### Young's modulus and transverse speed of sound for a set of crystals of space group R-3

The table lists 8 crystals of space group R-3 with their Young's modulus and transverse speed of sound. We calculate all values with SevenNet-0 in SevenNet 0.13.0.

```
crystal    Young's modulus (GPa)  transverse speed of sound (km/s)
AlInS3                      45.8                              2.04
La2AlBiO6                   89.7                              2.14
CaAl2SnO6                  151.1                              3.83
LuGaO3                     169.2                              2.77
Ta3RuO8                    185.8                              2.63
YSc2AlO6                   193.7                              4.28
MgGeO3                     215.7                              4.19
Ir3RuO8                    252.6                              2.90
```

As a rule, a higher Young's modulus comes with a higher transverse speed of sound. The rule is a tendency, not a law. CaAl2SnO6 has a Young's modulus of 151.1 GPa and a transverse speed of sound of 3.83 km/s. Ta3RuO8 has a higher Young's modulus, 185.8 GPa. Its transverse speed of sound, 2.63 km/s, is nonetheless lower. This pair goes against the trend.